The table below gathers 12 films that contain germanium and gives their density of states near the Fermi level and work function, all calculated with vdW-DF-cx in SIESTA 5.4.2. These calculations started from structures already relaxed with PBEsol.

```
crystal            crystal structure                     film  DOS within 0.2 eV of the Fermi level (states/eV per atom)  work function (eV)
Ti2VSi2Ge(001)                     –    9 Å, V at the surface                                                       0.93               4.193
TiPdGe(10-10)                  P-62m                    9.5 Å                                                       0.86               4.347
TiSiGe(001)                        –   9 Å, Ge at the surface                                                       0.80               3.667
Mn2CoGe(110)                   F-43m                    4.0 Å                                                       0.77               4.122
VReSi2Ge2(100)                     –   8 Å, Ge at the surface                                                       0.74               4.420
ZrNiGe2(100)                  Pmn2_1                    5.9 Å                                                       0.57               4.029
Ta2NbGe6(001)                   C222                   20.3 Å                                                       0.56               4.288
La5Al3In2Ge5(110)                  –   8 Å, In at the surface                                                       0.50               3.433
LaAlGe(110)                        –   8 Å, Al at the surface                                                       0.50               3.345
La5Al3Ga2Ge5(110)                  –   8 Å, Ga at the surface                                                       0.47               3.329
Al6Rh5Ru5Ge4(110)                  –  10 Å, Ge at the surface                                                       0.46               4.750
Pd5PtGe3(010)                   Amm2                   11.5 Å                                                       0.29               4.612
```

The work function spans a range from 3.329 eV for La5Al3Ga2Ge5(110) up to 4.750 eV for Al6Rh5Ru5Ge4(110). Comparing the work function with the density of states near the Fermi level reveals no obvious pattern among these crystals. Among the 3 entries that contain lanthanum, the mean work function is 3.369 eV, while for the others it is 4.270 eV.